Below are calculated density and volume per atom for 13 crystals that contain selenium. The calculations used PET-OMat-S and ran in UPET. Unlike the other values, the mean atomic mass is fixed by the formula alone.

\begin{tabular}{lrrrr}
\hline
crystal & structure & mean atomic mass (u) & density (g/cm³) & volume per atom (Å³) \\
\hline
ZrSeO & P4/nmm & 62.06 & 6.8 & 15.2 \\
CoCuSe2 & P3m1 & 70.11 & 5.8 & 20.1 \\
PdPt3Se8 & R-3 & 110.29 & 9.0 & 20.4 \\
TaSe4 & P4/mcc & 99.37 & 7.2 & 22.8 \\
KTiSe2 & R3m & 61.23 & 4.1 & 24.5 \\
GeSnSe2 & Pm & 87.32 & 5.5 & 26.6 \\
TeSe & P4/mmm & 103.29 & 6.2 & 27.8 \\
Cs2Ni3Se4 & Fmmm & 84.20 & 5.0 & 28.1 \\
Y2GaInSe6 & P-6m2 & 83.62 & 4.9 & 28.2 \\
Ca2TeSe & P4/mmm & 71.68 & 4.0 & 29.8 \\
Mg2Cd2Te2SeS & Pmm2 & 79.96 & 4.3 & 30.6 \\
KSbSe2 & P2/c & 79.70 & 3.8 & 34.7 \\
BiPSe4 & Cm & 92.64 & 4.3 & 35.4 \\
\hline
\end{tabular}

The density and the volume per atom tend to move in opposite directions. Where the density is higher, the volume per atom is usually smaller. Not every crystal fits. Cs2Ni3Se4 has a higher density than KTiSe2, 5.0 g/cm³ against 4.1 g/cm³. Yet its volume per atom is larger, 28.1 Å³ against 24.5 Å³. The mean atomic mass of Cs2Ni3Se4 is 84.20 u. For KTiSe2 it is 61.23 u. This is why Cs2Ni3Se4 ends up denser than KTiSe2, even though each of its atoms has more room. The volume per atom ranges from 15.2 Å³ for ZrSeO up to 35.4 Å³ for BiPSe4.